### Computed values of density and volume per atom for crystals of space group P3m1 that contain tin

We start with 11 crystals of space group P3m1 that contain tin. Their density and volume per atom were calculated with PBEsol in GPAW, and the table shows the results. The mean atomic mass was not obtained from the calculations but simply worked out from each formula.

| crystal | density (g/cm³) | volume per atom (Å³) | mean atomic mass (u) |
|---|---|---|---|
| MgSnO2 | 4.8 | 15.2 | 43.75 |
| SnC | 6.8 | 15.9 | 65.36 |
| Ga5GeSn2 | 5.7 | 24.0 | 82.33 |
| Sn4TeSe4S3 | 5.5 | 25.6 | 84.54 |
| Ge5Sn3 | 5.5 | 27.1 | 89.91 |
| SiSn5 | 5.4 | 32.0 | 103.61 |
| Pd3Pt2Ge2Sn3 | 10.2 | 19.7 | 121.08 |
| NiAuSn2 | 10.6 | 19.3 | 123.27 |
| Ge3Sn5Pb4 | 6.8 | 33.4 | 136.69 |
| CuAuSnBi | 11.2 | 21.8 | 147.05 |
| GeSnPb2 | 7.5 | 33.4 | 151.44 |

- The mean atomic mass follows the density fairly well here. In most pairs of crystals, the one with the higher density also has the higher mean atomic mass.
- Not every pair follows this pattern. Compare SnC and SiSn5: SnC has the higher density, 6.8 g/cm³ to 5.4 g/cm³, and still its mean atomic mass, 65.36 u, is lower than the 103.61 u of SiSn5.
- Even with heavier atoms, SiSn5 ends up less dense than SnC. Its volume per atom is 32.0 Å³, compared with 15.9 Å³ for SnC. As density is the ratio of mean atomic mass to volume per atom, the larger volume of SiSn5 explains the result.
- The density ranges from 4.8 g/cm³ for MgSnO2 up to 11.2 g/cm³ for CuAuSnBi.